### Computed maximum shift of a host atom, outward shift of the neighbours and defect formation energy for point defects in crystals that contain tellurium

For 7 point defects in crystals that contain tellurium, the maximum shift of a host atom, outward shift of the neighbours and defect formation energy given here were obtained from MACE-MPA-0+D3(BJ) calculations carried out with MACE.

| crystal | crystal structure | defect | max. shift of a host atom (Å) | mean outward shift of neighbours (Å) | defect formation energy (eV) |
|---|---|---|---|---|---|
| W2Mo2TeSe7 | P3m1 | W vacancy (site 2 of 2), cell of 35 atoms | 0.19 | -0.10 | 3.0 |
| Mo4TeSe7 | P3m1 | Te-on-Se antisite (site 1 of 7), cell of 36 atoms | 0.08 | 0.02 | 0.7 |
| GeSb2Te2Se2 | – | Te-on-Se antisite (3-fold site), sheet, cell of 28 atoms | 0.06 | 0.04 | 0.2 |
| MgZn3Te4 | I-42m | Zn vacancy (site 2 of 2), cell of 31 atoms | 0.24 | -0.23 | 1.8 |
| Mo4TeSe3S4 | P3m1 | Se vacancy (site 1 of 3), cell of 35 atoms | 0.13 | 0.00 | 2.7 |
| Bi2Sb2Te3Se3 | – | Te vacancy (next to 3 Sb), sheet, cell of 19 atoms | 0.23 | -0.08 | 1.0 |
| Mg2Zn3CdTe6 | P3m1 | Zn vacancy (site 1 of 3), cell of 35 atoms | 0.15 | -0.09 | 2.2 |

The outward shift of the neighbours and the maximum shift of a host atom tend to move in opposite directions: where the outward shift of the neighbours is larger, the maximum shift of a host atom is mostly smaller. The Te vacancy in Bi2Sb2Te3Se3 and the W vacancy in W2Mo2TeSe7 go against this: the Te vacancy in Bi2Sb2Te3Se3 has the larger outward shift of the neighbours of the two (-0.08 Å against -0.10 Å), yet its maximum shift of a host atom is larger (0.23 Å against 0.19 Å). Of all the crystals in the table, the Te-on-Se antisite in GeSb2Te2Se2 shows the largest outward shift of the neighbours (0.04 Å) and the Zn vacancy in MgZn3Te4 the smallest (-0.23 Å).